The table collects the calculated maximum atomic spin moment and substitution energy of 8 point defects in crystals that contain sulfur, obtained with PBE+D3(BJ) as implemented in Quantum ESPRESSO 7.5.

<table>
<tr><th>crystal</th><th>crystal structure</th><th>defect</th><th>max. spin moment of an atom (μB)</th><th>substitution energy (eV)</th></tr>
<tr><td>BiSCl</td><td>Pnma</td><td>Sb-doped, cell of 24 atoms</td><td>0.207</td><td>2.3</td></tr>
<tr><td>Sb2SeSI2</td><td>Pmn2_1</td><td>Si-doped, cell of 24 atoms</td><td>0.212</td><td>0.9</td></tr>
<tr><td>SnS2</td><td>P6_3mc</td><td>N-doped, cell of 24 atoms</td><td>0.655</td><td>3.0</td></tr>
<tr><td>Sn3SeS5</td><td>P3m1</td><td>As-doped, cell of 36 atoms</td><td>0.265</td><td>2.0</td></tr>
<tr><td>SbSI</td><td>Pnma</td><td>Te-doped, cell of 24 atoms</td><td>0.382</td><td>1.8</td></tr>
<tr><td>SiS2</td><td>Ibam</td><td>As-doped, cell of 36 atoms</td><td>0.287</td><td>2.3</td></tr>
<tr><td>Sn4SeS7</td><td>Pm</td><td>N-doped, cell of 24 atoms</td><td>0.634</td><td>3.0</td></tr>
<tr><td>HgS</td><td>P3_221</td><td>N-doped, cell of 24 atoms</td><td>0.681</td><td>3.6</td></tr>
</table>

Crystals with a higher substitution energy tend to have a larger maximum atomic spin moment as well. One deviation is seen for Sb-doped BiSCl compared with Te-doped SbSI: the substitution energy is higher for Sb-doped BiSCl (2.3 eV) than for Te-doped SbSI (1.8 eV), whereas the maximum atomic spin moment of Sb-doped BiSCl (0.207 μB) is smaller than that of Te-doped SbSI (0.382 μB). The substitution energy is highest for N-doped HgS (3.6 eV) and lowest for Si-doped Sb2SeSI2 (0.9 eV).

The energies reported are those of neutral defects, for which atoms are exchanged with the pure elements.